Point defects in crystals that contain gallium, maximum gap near the Fermi level and change in volume per atom

Computed with PBE (unnamed code): maximum gap near the Fermi level and change in volume per atom for 17 point defects in crystals that contain gallium.

| crystal | crystal structure | defect | max. gap near the Fermi level (eV) | change in volume (%) |
|---|---|---|---|---|
| AlGa2N3 | R3 | Si-doped, cell of 48 atoms | 2.369 | 0.1 |
| AlGaIn2O6 | R3 | Sn-doped, cell of 40 atoms | 1.538 | 3.6 |
| GaN | zinc blende | Ge-doped, cell of 54 atoms | 1.421 | 0.7 |
| AlGa5N6 | R3 | 16.7% O | 1.374 | 3.4 |
| Ga2S3 | Cc | Cl-doped, cell of 30 atoms | 1.188 | 2.2 |
| AlGa2AsP2 | P3m1 | C-doped, cell of 24 atoms | 1.097 | −5.2 |
| Ga5InP6 | Cm | As-doped, cell of 24 atoms | 1.001 | 1.0 |
| Al2GaP3 | Cm | Ge-doped, cell of 24 atoms | 0.884 | 0.5 |
| Ga2InP3 | Cm | 25% Mg, −3.6% biaxial strain in the (11-20) plane | 0.855 | −0.4 |
| AlGa2In3P6 | Cm | N-doped, cell of 36 atoms | 0.682 | −2.8 |
| AlGaIn2N4 | Pm | As-doped, cell of 32 atoms | 0.621 | 4.3 |
| AlGaInN3 | Cm | Pb-doped, cell of 24 atoms | 0.530 | 2.0 |
| GaAlAs2 | R3m | Cd-doped, cell of 28 atoms | 0.495 | 1.5 |
| GaP | wurtzite | Pb-doped, cell of 36 atoms | 0.488 | 2.6 |
| GaAlN2 | R-3m | 25% Ge | 0.345 | 2.6 |
| Ga3InS6 | R3 | Zn-doped, cell of 40 atoms | 0.343 | −1.1 |
| Ga4In3As2P5 | Cm | 16.7% Sn | 0.328 | 1.2 |

In this set, the change in volume per atom shows no clear trend with the maximum gap near the Fermi level. At 2.369 eV, the maximum gap near the Fermi level of Si-doped AlGa2N3 is the largest here. The maximum gap near the Fermi level of Ga4In3As2P5 with 16.7% Sn, 0.328 eV, is the smallest.